**Results for crystals with the hcp structure: density of states near the Fermi level and Fermi velocity**

The following values are calculated, not measured: density of states near the Fermi level and Fermi velocity for 9 crystals with the hcp structure, obtained with PBEsol+SOC in FLEUR MaX-R8.1. These values refer to structures relaxed beforehand with PBEsol.

```
crystal  DOS within 0.2 eV of the Fermi level (states/eV per atom)  mean Fermi velocity (×10⁵ m/s)
Lu                                                           1.647                            2.96
V                                                            1.682                            3.30
Zr                                                           1.020                            3.31
Hf                                                           0.809                            3.39
Nb                                                           1.366                            4.84
W                                                            0.945                            4.88
Ru                                                           0.770                            6.98
Os                                                           0.608                            7.56
Cd                                                           0.228                           13.27
```

As a rule, though not without exceptions, a higher Fermi velocity goes together with a lower density of states near the Fermi level in this table. Compare V with Lu. The Fermi velocity is 3.30 ×10⁵ m/s for V and 2.96 ×10⁵ m/s for Lu, so it is higher for V, yet the density of states near the Fermi level of V, 1.682 states/eV per atom, is higher than the 1.647 states/eV per atom of Lu. At the upper end of the Fermi velocity values is Cd with 13.27 ×10⁵ m/s. At the lower end is Lu with 2.96 ×10⁵ m/s. With Fermi velocities of 3.30 ×10⁵ m/s and 3.31 ×10⁵ m/s, V and Zr hardly differ in this respect, whereas their densities of states near the Fermi level of 1.682 states/eV per atom and 1.020 states/eV per atom do.